Table of formation energy, longitudinal speed of sound and Young's modulus for crystals that contain zinc

This table covers 9 crystals that contain zinc. For each crystal it gives formation energy, longitudinal speed of sound and Young's modulus, as calculated with SevenNet-l3i5 in SevenNet 0.13.0.

```
crystal      structure  formation energy (eV/atom)  longitudinal speed of sound (km/s)  Young's modulus (GPa)
ZnCoPdPt          Pmm2                      −0.207                               3.908                  105.2
Zn2Be2TeSe3       Pmm2                      −0.650                               4.485                   74.0
ZnCd5SeS5           P2                      −0.665                               4.025                   44.0
Zn3CdSe2S2        P3m1                      −0.694                               4.231                   54.0
ZnBeS2           I-42d                      −0.932                               6.190                   99.6
ZnCdO2          Pmc2_1                      −1.213                               4.981                   74.3
Zn2Si2GeO8        C2/m                      −1.980                               5.538                  106.3
Mg3ZnO4           Cmmm                      −2.353                               7.832                  211.3
RbKZn2F6        P4/mmm                      −2.592                               5.215                   88.9
```

The table shows a tendency. As the formation energy grows, the longitudinal speed of sound mostly falls. The tendency fails for ZnBeS2 and RbKZn2F6. The formation energy is −0.932 eV/atom for ZnBeS2 and −2.592 eV/atom for RbKZn2F6. The longitudinal speed of sound is 6.190 km/s for ZnBeS2 and 5.215 km/s for RbKZn2F6, so that of ZnBeS2 is higher. The 3 crystals that contain oxygen have a mean longitudinal speed of sound of 6.117 km/s. For the others the mean is 4.676 km/s.